# Crystals with the wurtzite structure, with calculated lattice parameter c, maximum zone-centre phonon frequency without LO shift and lattice thermal conductivity at 300 K

The table below lists the lattice parameter c, maximum zone-centre phonon frequency without LO shift and lattice thermal conductivity at 300 K of 10 crystals with the wurtzite structure, all calculated with PET-OMat-S in UPET 0.3.1.

```json
[
  {"crystal": "SiC", "c (Å)": 5.07, "max. phonon at Γ, no LO shift (cm⁻¹)": 805.9, "lattice thermal conductivity at 300 K (W/(m K))": 400.01},
  {"crystal": "BP", "c (Å)": 5.31, "max. phonon at Γ, no LO shift (cm⁻¹)": 799.4, "lattice thermal conductivity at 300 K (W/(m K))": 358.27},
  {"crystal": "BAs", "c (Å)": 5.61, "max. phonon at Γ, no LO shift (cm⁻¹)": 691.4, "lattice thermal conductivity at 300 K (W/(m K))": 837.15},
  {"crystal": "InN", "c (Å)": 5.79, "max. phonon at Γ, no LO shift (cm⁻¹)": 536.2, "lattice thermal conductivity at 300 K (W/(m K))": 110.93},
  {"crystal": "MgS", "c (Å)": 6.47, "max. phonon at Γ, no LO shift (cm⁻¹)": 326.4, "lattice thermal conductivity at 300 K (W/(m K))": 33.62},
  {"crystal": "ZnS", "c (Å)": 6.31, "max. phonon at Γ, no LO shift (cm⁻¹)": 323.0, "lattice thermal conductivity at 300 K (W/(m K))": 32.49},
  {"crystal": "GaAs", "c (Å)": 6.68, "max. phonon at Γ, no LO shift (cm⁻¹)": 251.7, "lattice thermal conductivity at 300 K (W/(m K))": 28.68},
  {"crystal": "ZnSe", "c (Å)": 6.65, "max. phonon at Γ, no LO shift (cm⁻¹)": 202.0, "lattice thermal conductivity at 300 K (W/(m K))": 13.90},
  {"crystal": "InAs", "c (Å)": 7.17, "max. phonon at Γ, no LO shift (cm⁻¹)": 199.0, "lattice thermal conductivity at 300 K (W/(m K))": 21.15},
  {"crystal": "InSb", "c (Å)": 7.67, "max. phonon at Γ, no LO shift (cm⁻¹)": 162.8, "lattice thermal conductivity at 300 K (W/(m K))": 9.86}
]
```

- In general, the maximum zone-centre phonon frequency without LO shift falls as the lattice parameter c rises, though not in every case.
- One departure concerns MgS and ZnS. The lattice parameter c is 6.47 Å for MgS and 6.31 Å for ZnS, while the maximum zone-centre phonon frequency without LO shift is 326.4 cm⁻¹ and 323.0 cm⁻¹ respectively, so the maximum zone-centre phonon frequency without LO shift of MgS is higher despite the larger lattice parameter c.
- Among the crystals listed, SiC has the highest maximum zone-centre phonon frequency without LO shift, at 805.9 cm⁻¹, while InSb has the lowest, at 162.8 cm⁻¹.